The table below lists the density of states near the Fermi level, band gap, layer spacing and mean nearest-neighbour distance of 9 sheets that contain iodine, calculated with PBE+D3(BJ) in VASP.

| crystal | form | DOS within 0.2 eV of the Fermi level (states/eV per atom) | band gap (eV) | layer spacing (Å) | mean nearest-neighbour distance (Å) |
|---|---|---|---|---|---|
| Ce2TeI2 | turned 180°, I over I | 2.596 | 0.000 | 11.6684 | 3.146 |
| La2PI2 | 3 layers | 0.366 | 0.000 | 10.8107 | 3.073 |
| Al2GePbI2 | parallel, I over Al | 0.345 | 0.000 | 12.0190 | 2.828 |
| TaMoAs2I2 | 2 layers | 0.413 | 0.000 | 6.3743 | 2.633 |
| MoAsI | 3 layers | 0.452 | 0.000 | 6.3873 | 2.628 |
| IrAsI | 4 layers | 0.531 | 0.000 | 5.3363 | 2.558 |
| WPI | 3 layers | 0.380 | 0.000 | 6.2320 | 2.558 |
| RhAsI | 3 layers | 0.555 | 0.000 | 5.3589 | 2.549 |
| La2C2IBr | 2 layers | 0.334 | 0.000 | 10.3657 | 2.321 |

In most cases, a crystal with a larger mean nearest-neighbour distance also has a larger layer spacing, though this should be read as a tendency rather than a strict rule. IrAsI is one case that doesn't fit. Its mean nearest-neighbour distance of 2.558 Å is larger than the 2.321 Å of La2C2IBr. Its layer spacing of 5.3363 Å is smaller than the 10.3657 Å of La2C2IBr. Of the crystals in the table, Ce2TeI2 has the largest mean nearest-neighbour distance, 3.146 Å, and La2C2IBr the smallest, 2.321 Å.